The following table gives calculated substitution energy and maximum gap near the Fermi level for 10 arsenic-doped crystals that contain sulfur. The calculations used PBEsol and were carried out with the unnamed plane-wave code.

| crystal | crystal structure | defect | substitution energy (eV) | max. gap near the Fermi level (eV) |
|---|---|---|---|---|
| PtS | P4_2/mmc | As-doped, −0.75% biaxial strain in the (001) plane, cell of 32 atoms | 1.34 | 0.52 |
| Ag5PS4Cl2 | Amm2 | As-doped, cell of 36 atoms | 1.49 | 0.80 |
| SrCu2S2 | I4/mmm | As-doped, cell of 25 atoms | 1.72 | 0.68 |
| In2SeS | – | As-doped, sheet, cell of 32 atoms | 1.88 | 1.13 |
| Ga2S3 | Cc | As-doped, cell of 40 atoms | 1.97 | 1.53 |
| Nb2W2MoS10 | – | As-doped, sheet, cell of 30 atoms | 2.22 | 1.44 |
| MgCd5S6 | P3m1 | As-doped, cell of 36 atoms | 2.38 | 0.89 |
| CdS | wurtzite | As-doped, cell of 48 atoms | 2.51 | 0.83 |
| BeCd3S4 | P-43m | As-doped, cell of 32 atoms | 2.52 | 1.16 |
| Sc2S3 | Fddd | As-doped, cell of 40 atoms | 2.94 | 0.30 |

- The substitution energy ranges from 1.34 eV for As-doped PtS to 2.94 eV for As-doped Sc2S3.
- The values of the substitution energy and of the maximum gap near the Fermi level appear unrelated across these crystals.
- The 3 crystals that contain cadmium have a mean substitution energy of 2.47 eV, compared with 1.94 eV for the others.

Only neutral defects are included, and the energies assume that atoms are exchanged with the pure elements.